# Crystals of space group R-3m: calculated mean nearest-neighbour distance, density and minimum direct gap

The mean nearest-neighbour distance, density and minimum direct gap of 14 crystals of space group R-3m have been calculated with r2SCAN, using GPAW. The results are collected in the following table. It should be kept in mind that the mean atomic mass is given by the formula alone.

<table>
<tr><th>crystal</th><th>mean nearest-neighbour distance (Å)</th><th>density (g/cm³)</th><th>mean atomic mass (u)</th><th>minimum direct gap (eV)</th></tr>
<tr><td>SrCa2P2O8</td><td>1.74</td><td>3.9</td><td>28</td><td>6.1</td></tr>
<tr><td>Cd2SeS</td><td>2.77</td><td>6.5</td><td>84</td><td>0.3</td></tr>
<tr><td>NaAgBr2</td><td>2.93</td><td>4.8</td><td>73</td><td>2.9</td></tr>
<tr><td>SnCN2</td><td>1.57</td><td>4.1</td><td>40</td><td>1.7</td></tr>
<tr><td>NaGaSe2</td><td>2.71</td><td>4.8</td><td>63</td><td>1.3</td></tr>
<tr><td>GeC</td><td>1.78</td><td>5.7</td><td>42</td><td>2.0</td></tr>
<tr><td>NaLuS2</td><td>2.74</td><td>5.0</td><td>66</td><td>3.7</td></tr>
<tr><td>TlAsS2</td><td>2.74</td><td>6.2</td><td>86</td><td>0.6</td></tr>
<tr><td>LiHF2</td><td>1.36</td><td>2.3</td><td>11</td><td>9.2</td></tr>
<tr><td>ScAgO2</td><td>2.09</td><td>5.6</td><td>46</td><td>3.2</td></tr>
<tr><td>CsBiSe2</td><td>3.14</td><td>6.0</td><td>125</td><td>1.7</td></tr>
<tr><td>TlBiS2</td><td>2.94</td><td>7.3</td><td>119</td><td>0.7</td></tr>
<tr><td>YTlS2</td><td>2.87</td><td>5.7</td><td>89</td><td>2.9</td></tr>
<tr><td>TlSbS2</td><td>2.88</td><td>6.3</td><td>98</td><td>0.3</td></tr>
</table>

Where the minimum direct gap is larger, the density is mostly lower. One exception is given by ScAgO2, whose minimum direct gap (3.2 eV) is larger than that of SnCN2 (1.7 eV) while its density (5.6 g/cm³) is higher than that of SnCN2 (4.1 g/cm³).